Computed volume per atom, maximum zone-centre phonon frequency without LO shift, minimum optical phonon frequency and density for crystals of space group Pm-3m

The following table holds calculated volume per atom, maximum zone-centre phonon frequency without LO shift, minimum optical phonon frequency and density for 11 crystals of space group Pm-3m. GPAW 26.7.0 was used with r2SCAN for all of them.

```
crystal  volume per atom (Å³)  max. phonon at Γ, no LO shift (cm⁻¹)  min. optical phonon at Γ (cm⁻¹)  density (g/cm³)
BaB6                   11.116                               1106.12                            195.6            4.315
LaB6                   10.229                               1261.01                            192.7            4.726
CaB6                   10.120                               1279.94                            139.2            2.460
Y3InC                  23.714                                344.04                            100.2            5.511
Lu3InC                 21.479                                407.20                             89.1           10.077
Lu3AlC                 21.008                                411.30                             86.3            8.915
Lu3TlC                 21.414                                411.76                             78.1           11.496
Sc3GeSn                24.994                                395.81                             36.6            4.335
Mg3ZnS4                17.277                                315.54                             28.9            3.202
LaGa6                  28.423                                405.68                            -62.3            4.651
LaAl6                  31.389                                590.27                            -75.5            2.273
```

Compare the minimum optical phonon frequency with the volume per atom. Where the minimum optical phonon frequency is higher, the volume per atom tends to be smaller. The tendency does not hold for Y3InC and Mg3ZnS4. The minimum optical phonon frequency of Y3InC is 100.2 cm⁻¹, that of Mg3ZnS4 is 28.9 cm⁻¹. The volume per atom of Y3InC is 23.714 Å³, that of Mg3ZnS4 is 17.277 Å³, so it is larger for Y3InC.

BaB6 and CaB6 also depart from the tendency: BaB6 has the higher minimum optical phonon frequency (195.6 cm⁻¹ against 139.2 cm⁻¹), yet its volume per atom is larger (11.116 Å³ against 10.120 Å³). Group the crystals by whether they contain boron. There are 3 that do, with a mean minimum optical phonon frequency of 175.8 cm⁻¹. The others have a mean minimum optical phonon frequency of 35.2 cm⁻¹. Check the phonon table for negative frequencies. Each one stands for an imaginary frequency. Their presence means that this form of the structure is not stable.